## Values of volume per atom and density across crystals of space group P6_3/mmc

Using the unnamed code at the PBE level, we calculated the volume per atom and density of 17 crystals of space group P6_3/mmc. The table summarizes the results. Mean atomic masses follow from the composition and are not outputs of the calculations.

```
crystal	mean atomic mass (u)	volume per atom (Å³)	density (g/cm³)
K3H	29.6	53.3	0.9
Na	23.0	37.0	1.0
Ca3B	32.8	33.7	1.6
Mg	24.3	23.0	1.8
KBaCl3	56.6	41.1	2.3
SiF	23.5	14.1	2.8
Ti	47.9	19.6	4.1
BaBr3	94.3	31.8	4.9
Ba3Hf	147.6	43.7	5.6
HfBO	68.4	17.3	6.6
Na2Os	78.7	18.7	7.0
AlTl3	160.0	28.5	9.3
W3I	169.6	22.4	12.6
IrRu2	131.5	14.1	15.5
Ta	180.9	18.8	16.0
Os2O	132.2	12.1	18.1
Ir4Ru	174.0	14.4	20.1
```

At the extremes of volume per atom lie K3H, with 53.3 Å³, and Os2O, with 12.1 Å³. In most cases, the density is lower where the volume per atom is larger.

W3I departs from this trend: its volume per atom of 22.4 Å³ exceeds the 14.1 Å³ of SiF, yet its density of 12.6 g/cm³ is higher than the 2.8 g/cm³ of SiF. A larger volume per atom would lower the density of W3I, but its atoms weigh 169.6 u on average, compared with 23.5 u for SiF. The heavier atoms make W3I the denser of the two. Another counterexample involves Ba3Hf and Mg. Although Ba3Hf has the larger volume per atom of the two (43.7 Å³ against 23.0 Å³), its density of 5.6 g/cm³ is higher than the value of 1.8 g/cm³ for Mg. Although the atoms of Ba3Hf occupy more volume than those of Mg, they are heavier on average (147.6 u against 24.3 u), and this accounts for the higher density of Ba3Hf. The 3 crystals that contain barium have a mean volume per atom of 38.9 Å³, the others one of 23.4 Å³.